Calculated volume per atom and density for crystals that contain barium

The table lists the volume per atom and density of 10 crystals that contain barium, calculated with PBE in VASP. The mean atomic mass does not come from the calculations. It follows from the formula.

```
crystal     structure  volume per atom (Å³)  mean atomic mass (u)  density (g/cm³)
BaSrRu2O6        Amm2                12.950                 52.31              6.7
BaCaTi2O6       P-6m2                14.086                 36.91              4.4
BaPbS2O8       Pmc2_1                14.683                 44.72              5.1
Ba2LaFeO6       Fm-3m                15.157                 56.54              6.2
BaNi2P2        I4/mmm                18.706                 63.33              5.6
BaCu2S2        I4/mmm                19.365                 65.71              5.6
BaNi2AsP         Cmme                19.610                 72.12              6.1
BaGaNi2Si        I4mm                20.308                 70.50              5.8
BaPd2As2         C2/m                21.950                100.00              7.6
K2Ba3SrCa2        R3m                58.629                 82.25              2.3
```

A higher mean atomic mass tends to go with a larger volume per atom. BaSrRu2O6 breaks the pattern relative to BaCaTi2O6. Its mean atomic mass is higher (52.31 u against 36.91 u), and still its volume per atom is smaller (12.950 Å³ against 14.086 Å³).

Averaged over the 4 crystals that contain oxygen, the volume per atom is 14.219 Å³. The remaining crystals average 26.428 Å³. Of all entries, K2Ba3SrCa2 reaches the largest volume per atom (58.629 Å³), while BaSrRu2O6 stays at the smallest (12.950 Å³). Whether every one of these crystals can be made remains open, since calculations of this kind do not show it. Some exist only on paper.